### Distance to the site's neighbours and density of states near the Fermi level for a set of point defects in crystals that contain silicon

We calculated distance to the site's neighbours and density of states near the Fermi level for 8 point defects in crystals that contain silicon with GFN1-xTB. Tblite 0.8.0 was used for all runs. The results are listed below.

```
crystal     crystal structure                      defect  mean distance to neighbours (Å)  DOS within 0.4 eV of the Fermi level (states/eV per atom)
Si4Ge2SnC3                 Cm                     11.1% B                           1.9879                                                       0.19
Si6GeC5                    Cm                    8.33% Ga                           2.0958                                                       0.06
Si4PbC5                   R3m  Ga-doped, cell of 40 atoms                           2.1112                                                       0.12
Si4Ge3C                 P-43m  Al-doped, cell of 32 atoms                           2.2636                                                       0.26
Si3Ge3C2                  R3m  As-doped, cell of 32 atoms                           2.4383                                                       0.12
SiGe4C                   P3m1  Al-doped, cell of 24 atoms                           2.4415                                                       0.20
Si3Ge6Sn                  R3m  Ga-doped, cell of 30 atoms                           2.5591                                                       0.15
SiGe6C                   P3m1  Bi-doped, cell of 32 atoms                           2.6465                                                       0.18
```

Of all crystals listed, Bi-doped SiGe6C has the largest distance to the site's neighbours (2.6465 Å) and Si4Ge2SnC3 with 11.1% B the smallest (1.9879 Å). We find no clear trend of the distance to the site's neighbours with the density of states near the Fermi level in this set.